### Calculated band gaps for crystals that contain tungsten

The table summarizes the band gaps computed for 9 crystals that contain tungsten, using the HSE06@PBE method as implemented in GPAW 26.7.0. The crystal structures were not relaxed in these calculations but taken from a prior relaxation with PBEsol. The mean atomic mass column is determined by the formula of each crystal, not by the calculations.

| crystal | mean atomic mass (u) | band gap (eV) |
|---|---|---|
| LiLaW2Se8 (I-4) | 95 | 1.170 |
| HfWO5 (Pmma) | 63 | 1.845 |
| Zn3WN4 (Pmc2_1) | 55 | 1.925 |
| WO3 (ReO3 type) | 58 | 2.167 |
| ZrWO5 (I4mm) | 51 | 3.182 |
| Na2WSnO6 (R-3) | 44 | 4.700 |
| WGePbO6 (P2) | 62 | 4.890 |
| Mg6WTeO12 (R-3) | 32 | 5.124 |
| MgWO4 (P2/c) | 45 | 5.169 |

- With 5.169 eV, the band gap of MgWO4 is the largest in the set. The smallest band gap, 1.170 eV, is calculated for LiLaW2Se8.
- A larger band gap is generally accompanied by a lower mean atomic mass, although the trend is not strict.
- One counterexample is found in WGePbO6, whose band gap is larger than that of Zn3WN4 (4.890 eV against 1.925 eV) while its mean atomic mass is higher (62 u against 55 u).